Computed volume per atom, band gap and lattice parameter c: crystals of space group R-3c

The table lists volume per atom, band gap and lattice parameter c for 8 crystals of space group R-3c, calculated with revTPSS in VASP. Mean atomic masses come directly from the formulas, not from the calculations.

| crystal | mean atomic mass (u) | volume per atom (Å³) | band gap (eV) | c (Å) |
|---|---|---|---|---|
| LaScO3 | 46.4 | 13.4 | 4.2 | 13.865 |
| ScBiO3 | 60.4 | 13.3 | 2.0 | 13.767 |
| TaAgO3 | 67.4 | 12.2 | 1.8 | 13.823 |
| LiBiO3 | 52.8 | 12.2 | 0.7 | 14.301 |
| GaF3 | 31.7 | 11.7 | 5.2 | 13.215 |
| AlF3 | 21.0 | 11.0 | 8.2 | 12.539 |
| InBO3 | 34.7 | 10.7 | 2.8 | 15.575 |
| ScBO3 | 20.8 | 10.2 | 4.4 | 15.363 |

Crystals whose volume per atom is larger tend to have a higher mean atomic mass as well. An exception: LaScO3 has the larger volume per atom (13.4 Å³ against 12.2 Å³ for TaAgO3) but a lower mean atomic mass (46.4 u against 67.4 u). Values of volume per atom run from 10.2 Å³ (ScBO3) up to 13.4 Å³ (LaScO3).